### Table of gap between filled and empty levels and maximum atomic spin moment for point defects in crystals that contain fluorine

Listed here are gap between filled and empty levels and maximum atomic spin moment for 13 point defects in crystals that contain fluorine. The values were obtained from calculations with r2SCAN in VASP 6.6.1. Structural relaxation had been carried out separately, with PBEsol, prior to these calculations.

```
crystal    crystal structure                                      defect  gap between filled and empty levels (eV)  max. spin moment of an atom (μB)
Ba2BrClF2               P4mm            H interstitial, cell of 25 atoms                                     2.628                             0.341
KBe2BO3F2                R32                  Si-doped, cell of 36 atoms                                     2.531                             0.268
Mg3Br4F2              I4/mmm                   S-doped, cell of 36 atoms                                     1.537                             0.507
SrCdF4                  R-3m                  Ag-doped, cell of 24 atoms                                     1.204                             0.603
KMgF3       cubic perovskite                  Sb-doped, cell of 35 atoms                                     1.175                             0.339
Cs2PdF6                Fm-3m                  Au-doped, cell of 36 atoms                                     0.868                             0.429
PbF2                    Pnma                                    12.5% In                                     0.826                             0.471
K2PtF6                 P-3m1                 K vacancy, cell of 26 atoms                                     0.000                             0.175
BaClF                 P4/nmm                Ba vacancy, cell of 23 atoms                                     0.000                             0.266
RbVF3       cubic perovskite                   W-doped, cell of 40 atoms                                     0.000                             2.677
CaF2                    Pnma                Ca vacancy, cell of 23 atoms                                     0.000                             0.366
Ba3CdF8                   Pm  Ba vacancy (site 1 of 3), cell of 23 atoms                                     0.000                             0.449
Y3SiF5                 P-62m                 Y vacancy, cell of 26 atoms                                     0.000                             0.100
```

Across the table, the gap between filled and empty levels shows no clear dependence on the maximum atomic spin moment. A similar maximum atomic spin moment, 0.341 μB for the H interstitial in Ba2BrClF2 and 0.339 μB for Sb-doped KMgF3, is accompanied by a clearly different gap between filled and empty levels: 2.628 eV and 1.175 eV respectively.